The net spin moment per atom and band gap on the k-point mesh shown here were obtained from r2SCAN calculations in VASP 6.6.1 for 14 crystals of space group R-3m that contain oxygen. The crystal structures used here had been relaxed beforehand with PBE+U. Zero stands for any gap under 0.1 eV.

| crystal | net moment per atom (μB) | gap on the k-point mesh (eV) |
|---|---|---|
| Ba3V2O8 | 0.00 | 3.9 |
| RbMn2O3 | 1.31 | 0.0 |
| SrV3CoO8 | 0.00 | 0.3 |
| Li5V4FeO10 | 0.05 | 0.0 |
| Li4AlCo3O8 | 0.00 | 1.9 |
| Mn2Co3CuO8 | 0.00 | 0.5 |
| Mg3MnNi3O8 | 0.20 | 1.9 |
| Ni5CuO8 | 0.07 | 0.0 |
| Sr3V2O8 | 0.00 | 3.8 |
| Ba4CrRe2O12 | 0.10 | 0.0 |
| K2NiSe2O6 | 0.00 | 3.0 |
| Rb2CrMo3O12 | 0.11 | 0.2 |
| BaCr3NiO8 | 0.61 | 0.0 |
| Li4MnNi3O8 | 0.44 | 0.0 |

Crystals with a larger band gap on the k-point mesh tended to have a smaller net spin moment per atom. The trend was broken by Mg3MnNi3O8 and Li5V4FeO10: although the band gap on the k-point mesh of Mg3MnNi3O8 (1.9 eV) was larger than that of Li5V4FeO10 (0.0 eV), its net spin moment per atom (0.20 μB) was larger than that of Li5V4FeO10 (0.05 μB). The mean net spin moment per atom was 0.49 μB for the 4 crystals that contain manganese and 0.09 μB for the remaining ones.